Below are effective electron mass, bulk modulus and shear modulus for 8 crystals that contain chlorine. All numbers come from our own LDA calculations in the unnamed plane-wave code.

```
crystal             electron mass (mₑ)  bulk modulus (GPa)  shear modulus (GPa)
CsPbBr2Cl (P4/mmm)                0.17                  27                 9.78
CsPbBrCl2 (P4/mmm)                0.17                  28                10.15
Ba4I7Cl (Pm)                      0.54                  29                10.34
Ba4I5Cl3 (Pm)                     0.64                  31                12.57
Pb4ICl7 (Pm)                      0.57                  34                13.50
Ba4ICl7 (Pm)                      0.60                  41                15.26
Sr4ICl7 (Pm)                      0.56                  46                16.81
ZrPCl (P3m1)                      0.97                  34                22.32
```

A close match in shear modulus (10.15 GPa for CsPbBrCl2, 10.34 GPa for Ba4I7Cl) goes with a clear difference in effective electron mass (0.17 mₑ against 0.54 mₑ). We see a general tendency for a higher shear modulus to go with a larger effective electron mass. Compare Sr4ICl7 with Ba4I5Cl3: the shear modulus of Sr4ICl7 is higher (16.81 GPa against 12.57 GPa), and still its effective electron mass is smaller, at 0.56 mₑ against 0.64 mₑ. Averaged over the 3 crystals that contain lead, the effective electron mass is 0.30 mₑ, against 0.66 mₑ for the rest.